We used VASP with PBEsol to calculate the Young's modulus, maximum zone-centre phonon frequency without LO shift, formation energy and Drude plasma energy of 12 crystals that contain hafnium, and the table summarizes what came out.

<table>
<tr><th>crystal</th><th>structure</th><th>Young's modulus (GPa)</th><th>max. phonon at Γ, no LO shift (cm⁻¹)</th><th>formation energy (eV/atom)</th><th>Drude plasma energy (eV)</th></tr>
<tr><td>HfWSi</td><td>P3m1</td><td>103.0</td><td>430.0</td><td>0.014</td><td>3.51</td></tr>
<tr><td>HfTaSi</td><td>Ima2</td><td>303.6</td><td>396.8</td><td>−0.693</td><td>3.99</td></tr>
<tr><td>HfOs</td><td>CsCl type</td><td>324.6</td><td>156.4</td><td>−0.703</td><td>4.53</td></tr>
<tr><td>Hf2AlSi2</td><td>Immm</td><td>219.0</td><td>453.1</td><td>−0.703</td><td>4.37</td></tr>
<tr><td>HfNbSi</td><td>Ima2</td><td>290.6</td><td>386.7</td><td>−0.726</td><td>3.80</td></tr>
<tr><td>HfRu</td><td>CsCl type</td><td>271.2</td><td>171.1</td><td>−0.790</td><td>4.48</td></tr>
<tr><td>HfTi2C3</td><td>I4/mmm</td><td>445.8</td><td>676.8</td><td>−0.901</td><td>2.92</td></tr>
<tr><td>ZrHf2C3</td><td>Immm</td><td>442.4</td><td>634.9</td><td>−0.997</td><td>3.37</td></tr>
<tr><td>Hf2NbCN2</td><td>P3m1</td><td>459.9</td><td>648.7</td><td>−1.513</td><td>6.69</td></tr>
<tr><td>HfTi2CN2</td><td>P3m1</td><td>467.7</td><td>650.1</td><td>−1.616</td><td>5.88</td></tr>
<tr><td>LaHfN2</td><td>R-3m</td><td>317.9</td><td>570.3</td><td>−1.781</td><td>5.39</td></tr>
<tr><td>ZrHfN2</td><td>P4/mmm</td><td>415.7</td><td>526.1</td><td>−1.970</td><td>9.12</td></tr>
</table>

The Young's modulus and the maximum zone-centre phonon frequency without LO shift broadly rise together: a higher Young's modulus usually comes with a higher maximum zone-centre phonon frequency without LO shift. HfOs and Hf2AlSi2 go against this tendency: with a Young's modulus of 324.6 GPa, HfOs exceeds Hf2AlSi2 (219.0 GPa) in this respect, yet its maximum zone-centre phonon frequency without LO shift, 156.4 cm⁻¹, is lower than that of Hf2AlSi2, 453.1 cm⁻¹. The maximum zone-centre phonon frequency without LO shift is highest for HfTi2C3 (676.8 cm⁻¹) and lowest for HfOs (156.4 cm⁻¹).